### Exercise: comparing Debye temperature, Young's modulus and mean nearest-neighbour distance across crystals of two elements

For this exercise, 10 crystals of two elements were calculated with EAM in LAMMPS 22 Jul 2025, and the table gives their Debye temperature, Young's modulus and mean nearest-neighbour distance.

| crystal | structure | elastic Debye temperature (K) | Young's modulus (GPa) | mean nearest-neighbour distance (Å) |
|---|---|---|---|---|
| Co5Cu3 | P-6m2 | 379 | 154 | 2.51 |
| Co3Pt2 | P-3m1 | 296 | 171 | 2.53 |
| Fe2Pd | P-6m2 | 307 | 117 | 2.60 |
| TaFe | CsCl type | 259 | 134 | 2.62 |
| TaW7 | Pm-3 | 355 | 351 | 2.63 |
| CuAu | P4/mmm | 206 | 92 | 2.71 |
| CuPt7 | Fm-3m | 262 | 203 | 2.74 |
| NiAg3 | P4/mmm | 253 | 98 | 2.75 |
| Pt5Mo | P-62m | 217 | 139 | 2.75 |
| TiPt2 | Cmmm | 224 | 120 | 2.80 |

The largest mean nearest-neighbour distance in the table is that of TiPt2, at 2.80 Å. At the other end stands Co5Cu3, with 2.51 Å. If we order the crystals by mean nearest-neighbour distance, the Debye temperature mostly falls along the list. Check NiAg3 and CuAu for yourself. NiAg3 has the larger mean nearest-neighbour distance (2.75 Å, against 2.71 Å for CuAu), yet its Debye temperature (253 K) is higher than that of CuAu (206 K). Likewise, TaW7 and Co3Pt2 do not follow the tendency. For TaW7 we find a mean nearest-neighbour distance of 2.63 Å and a Debye temperature of 355 K, for Co3Pt2 a mean nearest-neighbour distance of 2.53 Å and a Debye temperature of 296 K. So TaW7 has the larger mean nearest-neighbour distance, while its Debye temperature is higher. Compare TaFe with TaW7. Their mean nearest-neighbour distances are almost equal, 2.62 Å and 2.63 Å, while their Debye temperatures differ clearly: 259 K against 355 K.